# Debye temperature, volume per atom and elastic constant C12 of crystals of space group P4/mmm

Below you'll find Debye temperature, volume per atom and elastic constant C12 of 11 crystals of space group P4/mmm, as calculated with MACE-MPA-0+D3(BJ) in MACE.

```
crystal,elastic Debye temperature (K),volume per atom (Å³),C12 (GPa)
HfTiPb2O6,436.1,13.284,129.4
Ba2HfTiO6,525.4,13.734,97.3
Ba2TiPbO6,447.6,14.393,87.2
HfAl2SnO6,619.0,10.157,146.3
Sr2HfTiO6,573.5,13.043,120.7
SrCaHf2O6,497.8,13.789,82.2
SrCaPCl,349.2,26.530,30.6
KLaHfSnO6,495.5,13.680,79.7
Sr2InSbO6,457.4,13.925,64.4
KScTi2O6,617.4,11.350,124.5
Ba2InSbO6,450.4,14.717,73.2
```

By and large, the elastic constant C12 is lower for crystals whose volume per atom is larger. An exception shows up with Ba2TiPbO6, whose volume per atom of 14.393 Å³ is larger than that of KLaHfSnO6 (13.680 Å³). Its elastic constant C12, 87.2 GPa, is nonetheless higher than the 79.7 GPa of KLaHfSnO6. Mean elastic constant C12: 109.3 GPa for the 6 crystals that contain hafnium, 76.0 GPa for all the others.

Some of the crystals listed exist only on paper, and calculations of this kind do not settle whether all of them can be made.